### Calculated elastic constant C13, volume per atom, elastic constant C11 and bulk modulus for crystals that contain tungsten

The table lists 12 crystals that contain tungsten. For each, it gives the elastic constant C13, volume per atom, elastic constant C11 and bulk modulus. All values were calculated with MACE-MPA-0 in MACE.

| crystal | structure | C13 (GPa) | volume per atom (Å³) | C11 (GPa) | bulk modulus (GPa) |
|---|---|---|---|---|---|
| W3Mo5N8 | P-6m2 | 255.08 | 9.924 | 723.53 | 449 |
| TaNb2WC4 | P4/mmm | 202.06 | 11.120 | 701.72 | 369 |
| ZrNbWN3 | I4mm | 224.88 | 11.435 | 513.58 | 335 |
| AlW4C3 | P6_3/mmc | 213.51 | 11.727 | 402.25 | 273 |
| Ti2WMoC2 | P3m1 | 156.16 | 12.366 | 448.99 | 261 |
| HfWMoC2 | R3m | 189.71 | 12.537 | 430.95 | 269 |
| WSeO6 | P4/mmm | -17.42 | 13.612 | 428.22 | 128 |
| Co3Pt2W5 | P4/mmm | 210.12 | 14.066 | 516.64 | 312 |
| NbAl10W | P312 | 85.61 | 15.423 | 237.86 | 143 |
| Ta2RuW | P4/mmm | 191.15 | 16.548 | 465.70 | 285 |
| Ta4WMo5 | P4/mmm | 185.07 | 16.657 | 501.34 | 290 |
| HfWSe8 | P422 | 6.63 | 23.716 | 94.20 | 43 |

The top value of the bulk modulus belongs to W3Mo5N8: 449 GPa. The bottom value belongs to HfWSe8: 43 GPa. A higher elastic constant C11 mostly goes with a higher bulk modulus. The link is not strict. Not every pair fits. Ti2WMoC2 has the higher elastic constant C11, 448.99 GPa compared with 402.25 GPa for AlW4C3. Its bulk modulus, 261 GPa, is lower than the 273 GPa of AlW4C3.